This entry lists 10 crystals that contain lithium together with their minimum direct gap and formation energy, which I obtained from PBEsol calculations in Quantum ESPRESSO. The mean atomic mass is determined by the formula and is not a computed result.

```
crystal             mean atomic mass (u)  minimum direct gap (eV)  formation energy (eV/atom)
Li6AsPO8 (P23)                      17.2                      4.4                       -2.10
LiYO2 (P2_1/c)                      32.0                      4.2                       -3.01
LiGaO2 (Pna2_1)                     27.2                      3.3                       -2.07
CsLiH2O2 (Pm)                       29.0                      3.0                       -1.40
LiH (rock salt)                      4.0                      2.7                       -0.46
Li8SnO6 (P6_3cm)                    18.0                      2.4                       -1.87
RbLiTa2O6 (R32)                     55.0                      2.3                       -2.64
LiZn3SbO6 (R-3c)                    38.3                      1.6                       -1.43
Li2P2C (I4/mmm)                     17.6                      0.9                        0.04
Li2CdGeTe4 (I-42m)                  88.7                      0.8                       -0.45
```

On the whole, the formation energy is lower where the minimum direct gap is larger. CsLiH2O2 does not fit this: its minimum direct gap is larger than that of RbLiTa2O6 (3.0 eV against 2.3 eV), yet its formation energy is higher (-1.40 eV/atom against -2.64 eV/atom). Another case that does not fit is LiH compared with LiZn3SbO6. The minimum direct gap of LiH is larger (2.7 eV for LiH, 1.6 eV for LiZn3SbO6), while its formation energy is higher (-0.46 eV/atom for LiH, -1.43 eV/atom for LiZn3SbO6). I get a mean minimum direct gap of 3.0 eV for the 7 crystals that contain oxygen and 1.5 eV for the remaining ones. In this set the minimum direct gap is smallest for Li2CdGeTe4 (0.8 eV) and largest for Li6AsPO8 (4.4 eV).